## Computed values for crystals that contain indium: effective hole mass, mean nearest-neighbour distance, effective electron mass and band gap

Here we have 17 crystals that contain indium. For each one the table gives the effective hole mass, mean nearest-neighbour distance, effective electron mass and band gap. These are calculated values, from LAK runs in VASP.

| crystal | hole mass (mₑ) | mean nearest-neighbour distance (Å) | electron mass (mₑ) | band gap (eV) |
|---|---|---|---|---|
| GaIn2BP4 (Pm) | 0.289 | 2.25 | 0.23 | 0.83 |
| Ga2In3P5 (I-4m2) | 0.242 | 2.50 | 0.12 | 1.61 |
| ScZnInO4 (R3m) | 2.014 | 2.05 | 0.29 | 2.38 |
| In4SbP3 (P-43m) | 0.132 | 2.65 | 0.06 | 0.57 |
| InAlN2 (P3m1) | 0.546 | 1.96 | 0.19 | 1.62 |
| AlGaIn2N4 (Cm) | 0.388 | 1.99 | 0.16 | 1.42 |
| Al2InAs3 (P3m1) | 0.243 | 2.51 | 0.11 | 1.55 |
| InP (wurtzite) | 0.243 | 2.59 | 0.10 | 1.38 |
| Ga3In2As5 (Imm2) | 0.095 | 2.53 | 0.03 | 0.50 |
| Sc2Ga2InN5 (R-3m) | 0.747 | 2.22 | 0.51 | 2.26 |
| In4SbAsP2 (P-42m) | 0.084 | 2.66 | 0.04 | 0.34 |
| Al2InSb3 (P3m1) | 0.149 | 2.73 | 0.07 | 0.99 |
| Y6ScInN8 (R-3m) | 0.742 | 2.42 | 0.38 | 1.01 |
| GaIn3P4 (P-43m) | 0.225 | 2.48 | 0.11 | 1.51 |
| In4As3P (Cm) | 0.108 | 2.64 | 0.04 | 0.50 |
| Ga2InB2N5 (I-4m2) | 0.510 | 1.81 | 0.29 | 2.18 |
| GaIn4BN6 (P3) | 0.289 | 1.89 | 0.11 | 0.78 |

The effective hole mass and the band gap tend to rise together in this table. A crystal with a larger effective hole mass will most often have a larger band gap. A few may break the pattern. The trend does not hold for every pair. Compare Y6ScInN8 with Ga2In3P5. The effective hole mass of Y6ScInN8 is 0.742 mₑ, that of Ga2In3P5 is 0.242 mₑ. But the band gap of Y6ScInN8 is smaller, at 1.01 eV against 1.61 eV. Look at one pair: Sc2Ga2InN5 and Y6ScInN8. The effective hole mass hardly differs (0.747 mₑ, 0.742 mₑ). The band gap differs a good deal (2.26 eV, 1.01 eV). Compare two groups. Group one: the 3 crystals that contain antimony, with a mean band gap of 0.63 eV. Group two: the rest, with 1.40 eV. Which crystal has the largest band gap? It is ScZnInO4, at 2.38 eV. The smallest belongs to In4SbAsP2, at 0.34 eV.